Elastic constant C44, elastic constant C13 and elastic constant C33 of crystals that contain potassium

Below are 20 crystals that contain potassium. For each one the table gives the elastic constant C44, elastic constant C13 and elastic constant C33, as calculated with MACE-MPA-0 in MACE 0.3.16.

```
crystal      structure  C44 (GPa)  C13 (GPa)  C33 (GPa)
KPbAs         P6_3/mmc          7          8         26
Cs2K3CuTeO2      P-4m2          6         14         42
K2Ca2BiAs         P4mm          9         16         37
KHgAs3O6            R3          5         17         53
K2PdF4          I4/mmm         14         26         70
KAgO               R3m          9         28         38
K2TaBiO6        P4/mmm         60         29        256
KNa2CuO2          I4mm          1         29         53
KLi2CuO2          I4mm          8         31         84
KFeNiAs2         I-4m2         20         32         44
KCrS2             R-3m         35         33        108
KBa3Ru2O9     P6_3/mmc         26         34        107
KFe2Sb2         I4/mmm         26         36         74
KNbO3              R3m         26         45        188
KLaZrO4         P4/nmm         35         70        147
K3Ta2NbO9       P4/mmm         90         73        364
KLaCrO4           I4mm         20         75        132
KYHf2O6         P4/mmm         66         96        356
KYTi2O6         P4/mmm         89        115        355
KLaTi2O6        P4/mmm         94        122        320
```

Crystals with a higher elastic constant C44 tend to have a higher elastic constant C33 as well, though there are exceptions. Counterexample: K2Ca2BiAs, elastic constant C44 9 GPa, elastic constant C33 37 GPa, against KHgAs3O6, elastic constant C44 5 GPa, elastic constant C33 53 GPa. The elastic constant C44 is higher for K2Ca2BiAs, the elastic constant C33 lower. For elastic constant C44, the extremes are KLaTi2O6 (94 GPa), with the highest value, and KNa2CuO2 (1 GPa), with the lowest value.